**Calculated work function and maximum atomic spin moment for films that contain manganese**

For 9 films that contain manganese, I give the work function and maximum atomic spin moment below. These are calculated values, obtained with RPBE as implemented in VASP. All calculations start from structures relaxed with PBE.

| crystal | crystal structure | film | work function (eV) | max. spin moment of an atom (μB) |
|---|---|---|---|---|
| MnAlAu2(110) | Heusler | 9.0 Å | 4.46 | 4.1 |
| MnZnPd2(110) | Pmmm | 9.0 Å | 4.40 | 4.1 |
| MnPt3(111) | Cu3Au type | 11.3 Å | 4.99 | 4.0 |
| MnFeTe2(11-20) | P-3m1 | 8.3 Å | 4.57 | 3.8 |
| MgMnGe(100) | P4/nmm | 7.8 Å | 4.06 | 3.0 |
| Mn3SbP2(001) | – | 9 Å, Sb at the surface | 4.65 | 2.8 |
| MnP(001) | – | 9 Å, P at the surface | 4.81 | 2.4 |
| Nb5V2Mn3(010) | – | 11 Å, V at the surface | 4.48 | 2.1 |
| Nb5Mn3Fe2(010) | – | 11 Å, Fe at the surface | 4.10 | 2.0 |

I find no clear link between the work function and the maximum atomic spin moment for these crystals. The work function hardly differs between MnAlAu2(110) (4.46 eV) and Nb5V2Mn3(010) (4.48 eV), while the maximum atomic spin moment does, at 4.1 μB against 2.1 μB.